Films that contain oxygen: band gap, electron affinity and ionisation energy

Each row is one of 11 films that contain oxygen. The columns hold band gap, electron affinity and ionisation energy. The values come from PBE+D3(BJ) calculations run in CP2K. The structures used here come from an earlier relaxation with PBEsol.

| crystal | crystal structure | film | band gap (eV) | electron affinity (eV) | ionisation energy (eV) |
|---|---|---|---|---|---|
| Lu2O3(0001) | P-3m1 | 17.2 Å | 3.78 | 2.72 | 6.50 |
| Ca2SnO4(010) | Pbam | 14.5 Å | 2.70 | 2.51 | 5.21 |
| Mg2Sn3O8(100) | C2/m | 9.9 Å | 2.52 | 4.06 | 6.57 |
| AlGaO3(11-20) | R3c | 9.8 Å | 2.26 | 4.91 | 7.17 |
| LuGaO3(001) | C2/m | 11.9 Å | 1.68 | 4.79 | 6.47 |
| MgZn2CdO4(010) | Cm | 5.0 Å | 1.57 | 4.12 | 5.70 |
| MgZn5O6(100) | C2 | 9.7 Å | 1.53 | 4.61 | 6.13 |
| GaAuO3(010) | Cc | 12.5 Å | 1.36 | 4.99 | 6.35 |
| Zn3CdO4(11-20) | P3m1 | 6.6 Å | 1.18 | 4.78 | 5.95 |
| Ge2SnO6(001) | C2/c | 10.6 Å | 1.12 | 6.13 | 7.25 |
| ZnGaTlO4(11-20) | R3m | 5.1 Å | 0.70 | 5.19 | 5.89 |

The band gaps mostly run against the electron affinities. A crystal with a larger electron affinity usually has a smaller band gap. AlGaO3(11-20) and MgZn5O6(100) are one exception to this. The electron affinity of AlGaO3(11-20) is larger (4.91 eV against 4.61 eV). Its band gap is larger (2.26 eV against 1.53 eV). The band gap ranges from 0.70 eV for ZnGaTlO4(11-20) to 3.78 eV for Lu2O3(0001). For the 4 crystals that contain zinc, the band gap averages 1.25 eV. For all others it averages 2.20 eV.